## Computed elastic constant C12, lattice parameter a and elastic constant C44 across a set of crystals of space group P3m1 that contain carbon

This table reports the elastic constant C12, lattice parameter a and elastic constant C44 of 8 crystals of space group P3m1 that contain carbon, calculated with PET-OMAD-S+D3(BJ) using UPET.

```
crystal   C12 (GPa)  a (Å)  C44 (GPa)
SiSnC2       103.03   3.30       87.4
Hf2Si3C5      99.01   3.23        8.5
Si2SnC3       96.24   3.22      107.6
Si5PbC6      111.43   3.15      106.4
Si4SnC5      107.24   3.15      121.4
Si5SnC6      113.10   3.14      119.9
TiSi3C4      109.91   3.11       68.3
Si5GeC6      116.82   3.09      146.5
```

In most cases, a higher elastic constant C12 goes together with a smaller lattice parameter a. One deviation concerns SiSnC2 and Si2SnC3, where the elastic constant C12 is higher for SiSnC2 (103.03 GPa, compared with 96.24 GPa for Si2SnC3) but the lattice parameter a of SiSnC2 (3.30 Å) is larger than that of Si2SnC3 (3.22 Å). In Si5GeC6 116.82 GPa, Si5SnC6 113.10 GPa, Si5PbC6 111.43 GPa, only one element changes, moving down its group, and the elastic constant C12 goes down with each step. At the upper end of the range of elastic constant C12 lies Si5GeC6 with 116.82 GPa, and at the lower end Si2SnC3 with 96.24 GPa.